### Elastic constant C33, elastic constant C11 and mean nearest-neighbour distance for crystals that contain gallium

This page collects calculated elastic constant C33, elastic constant C11 and mean nearest-neighbour distance for 12 crystals that contain gallium. The calculations used MACE-MPA-0 as implemented in MACE 0.3.16. Some of these crystals exist only on paper, and calculations of this kind cannot tell whether they can be made.

```json
[
  {"crystal": "GaAgHg2Te4 (I-42m)", "C33 (GPa)": 42.87, "C11 (GPa)": 46.0, "mean nearest-neighbour distance (Å)": 2.757},
  {"crystal": "GaIn2Bi2P (I-4m2)", "C33 (GPa)": 57.71, "C11 (GPa)": 63.7, "mean nearest-neighbour distance (Å)": 2.699},
  {"crystal": "Ga2In2Sb3As (R3m)", "C33 (GPa)": 85.07, "C11 (GPa)": 79.2, "mean nearest-neighbour distance (Å)": 2.676},
  {"crystal": "GaInSe3 (P6_3/mmc)", "C33 (GPa)": 90.37, "C11 (GPa)": 70.5, "mean nearest-neighbour distance (Å)": 2.618},
  {"crystal": "Al2GaIn2As5 (R3m)", "C33 (GPa)": 116.17, "C11 (GPa)": 104.5, "mean nearest-neighbour distance (Å)": 2.525},
  {"crystal": "GaSbAsP (R3m)", "C33 (GPa)": 20.01, "C11 (GPa)": 68.8, "mean nearest-neighbour distance (Å)": 2.522},
  {"crystal": "GaTlP2 (R3m)", "C33 (GPa)": 131.30, "C11 (GPa)": 96.7, "mean nearest-neighbour distance (Å)": 2.437},
  {"crystal": "Ga3As2P (P3m1)", "C33 (GPa)": 137.43, "C11 (GPa)": 128.9, "mean nearest-neighbour distance (Å)": 2.432},
  {"crystal": "Ga7As3PN3 (R3m)", "C33 (GPa)": 146.61, "C11 (GPa)": 115.8, "mean nearest-neighbour distance (Å)": 2.158},
  {"crystal": "Ga2AsN (P3m1)", "C33 (GPa)": 153.04, "C11 (GPa)": 114.6, "mean nearest-neighbour distance (Å)": 2.118},
  {"crystal": "MgAl3GaCuO8 (R3m)", "C33 (GPa)": 330.06, "C11 (GPa)": 297.1, "mean nearest-neighbour distance (Å)": 1.945},
  {"crystal": "GaAlN2 (P-4m2)", "C33 (GPa)": 235.81, "C11 (GPa)": 353.0, "mean nearest-neighbour distance (Å)": 1.921}
]
```

MgAl3GaCuO8 has the highest elastic constant C33, at 330.06 GPa. GaSbAsP has the lowest, at 20.01 GPa. The elastic constant C33 mostly follows the elastic constant C11. A crystal whose elastic constant C11 is higher usually also has a higher elastic constant C33. Ga3As2P and Ga2AsN break the pattern. Ga3As2P has the higher elastic constant C11, 128.9 GPa to 114.6 GPa, but its elastic constant C33 is lower, 137.43 GPa to 153.04 GPa. The mean elastic constant C33 is 227.35 GPa for the 3 crystals that contain aluminium and 96.05 GPa for all others.